Computed minimum optical phonon frequency and Debye temperature across crystals that contain tellurium

Below are 10 crystals that contain tellurium with their minimum optical phonon frequency and Debye temperature, each calculated in Quantum ESPRESSO 7.5 using LDA.

| crystal | min. optical phonon at Γ (cm⁻¹) | elastic Debye temperature (K) |
|---|---|---|
| Be2TeSe (I-42d) | 111.5 | 391.16 |
| BeCd2Te2Se (P3m1) | 25.3 | 173.11 |
| Zn4TeSe2S (Amm2) | 44.1 | 279.86 |
| ZnHg2Te3 (I-4m2) | 22.1 | 160.10 |
| MgCd2Te2Se (P3m1) | 26.4 | 180.19 |
| ZnCd2Te2Se (P3m1) | 26.3 | 179.76 |
| LiSbTe2 (R-3m) | 67.9 | 219.60 |
| Zn4Te3Se (P-43m) | 56.9 | 241.95 |
| Sn3TeSe2 (P-3m1) | 36.9 | 241.11 |
| ZnCd2HgTe4 (P-4m2) | 22.2 | 169.18 |

The highest Debye temperature belongs to Be2TeSe (391.16 K), the lowest to ZnHg2Te3 (160.10 K). Sorting by Debye temperature roughly sorts by minimum optical phonon frequency too: the higher the Debye temperature, the higher the minimum optical phonon frequency, on the whole. Compare Zn4TeSe2S with LiSbTe2: the Debye temperature of Zn4TeSe2S is higher at 279.86 K (against 219.60 K), but its minimum optical phonon frequency of 44.1 cm⁻¹ is lower than the 67.9 cm⁻¹ of LiSbTe2.